# Calculated defect formation energy and density of states near the Fermi level: point defects in crystals that contain aluminium

Here you find 12 point defects in crystals that contain aluminium. For each of them, the defect formation energy and density of states near the Fermi level were calculated with PBEsol in GPAW, and the table shows the results.

| crystal | crystal structure | defect | defect formation energy (eV) | DOS within 0.4 eV of the Fermi level (states/eV per atom) |
|---|---|---|---|---|
| TiTaAl4 | Imma | Ti-on-Ta antisite, cell of 24 atoms | -0.70 | 0.48 |
| Zr2Al | I4/mcm | C interstitial, −0.8% biaxial strain in the (001) plane, cell of 25 atoms | -0.44 | 0.96 |
| Al7Si | P4/mmm | Al-on-Si antisite, cell of 32 atoms | -0.32 | 0.37 |
| Al2PtRh | P4/mmm | Rh-on-Pt antisite, −2.25% biaxial strain in the (001) plane, cell of 32 atoms | -0.27 | 0.48 |
| Al6Ga | C2/m | Ga-on-Al antisite (next to 10 Al and 2 Ga), cell of 35 atoms | 0.04 | 0.39 |
| Al12Mo | Im-3 | Al vacancy, cell of 25 atoms | 1.77 | 0.42 |
| TaNbAl6 | C2/m | Nb-on-Al antisite (next to 8 Al, 3 Nb and 1 Ta), cell of 24 atoms | 1.80 | 0.33 |
| Al10WMo | P312 | Al vacancy (site 5 of 5), cell of 35 atoms | 1.88 | 0.29 |
| AlInPt | half-Heusler | Al-on-Pt antisite, cell of 24 atoms | 2.00 | 0.37 |
| NbAl2Ru3 | Cmmm | Ru-on-Nb antisite, cell of 24 atoms | 2.26 | 0.59 |
| Ti3TaAl8 | Imm2 | Al vacancy (site 4 of 8), cell of 23 atoms | 2.36 | 0.51 |
| SrAlGa | P-6m2 | Sr vacancy, cell of 23 atoms | 3.29 | 0.57 |

The highest defect formation energy in the table belongs to the Sr vacancy in SrAlGa and the lowest defect formation energy to the Ti-on-Ta antisite in TiTaAl4. If you sort the crystals by density of states near the Fermi level, the defect formation energy column shows no clear pattern. The defect energies are for neutral defects, with atoms exchanged with the pure elements.